This section reports the densities of 12 crystals of space group P-3m1. The values were calculated with VASP, using PBEsol. No calculation is involved in the mean atomic mass, which is determined by the formula.

```
crystal   density (g/cm³)  mean atomic mass (u)
MgPt2O3              11.7                 77.08
Au2SnO3              10.3                 93.44
Co2Si                 7.8                 48.65
Sb                    7.7                121.76
GeSb4Te4              6.6                118.90
La2ScAs3              5.9                 91.26
BeGe2O3               5.5                 33.71
Na2AgBr3              4.4                 65.59
Rb2BaO2               4.3                 68.05
MgAl2Ge2              3.8                 44.71
MgO                   3.5                 20.15
Al                    2.8                 26.98
```

The lowest density was calculated for Al, 2.8 g/cm³, whereas MgPt2O3 reaches the highest density in the set, 11.7 g/cm³. The densities roughly follow the mean atomic masses, with the higher densities found mostly among the crystals of higher mean atomic mass. This does not hold for Sb compared with MgPt2O3. With a higher mean atomic mass, 121.76 u versus 77.08 u, Sb nonetheless has a lower density, 7.7 g/cm³ versus 11.7 g/cm³. Sb is less dense than MgPt2O3 despite its heavier atoms. This follows from the larger volume per atom of Sb, 26.20 Å³ against 10.92 Å³.